This table holds calculated mean nearest-neighbour distance, transverse speed of sound and shear modulus for 7 crystals that contain oxygen. The method was CHGNet 0.3.0, and the program was the chgnet package.

```
crystal	structure	mean nearest-neighbour distance (Å)	transverse speed of sound (km/s)	shear modulus (GPa)
Al2O3	R-3c	1.8756	5.5	115.7
Sc2Si2O7	C2/m	1.7230	4.1	55.0
TiTa2CrO8	Imm2	1.9916	2.7	52.0
TiZn3NiSiO8	R3m	1.8529	3.1	48.7
Mg2CrSO8	Amm2	1.6538	3.2	31.4
Mn3Co2O5	R-3m	2.1935	2.4	31.4
CdCO3	R-3c	1.5082	2.2	21.9
```

Crystals with a higher shear modulus mostly have a higher transverse speed of sound as well. An exception is TiTa2CrO8. Its shear modulus, 52.0 GPa, is higher than that of Mg2CrSO8, 31.4 GPa, but its transverse speed of sound, 2.7 km/s, is lower than the 3.2 km/s of Mg2CrSO8. The highest transverse speed of sound is that of Al2O3, at 5.5 km/s, and the lowest is that of CdCO3, at 2.2 km/s.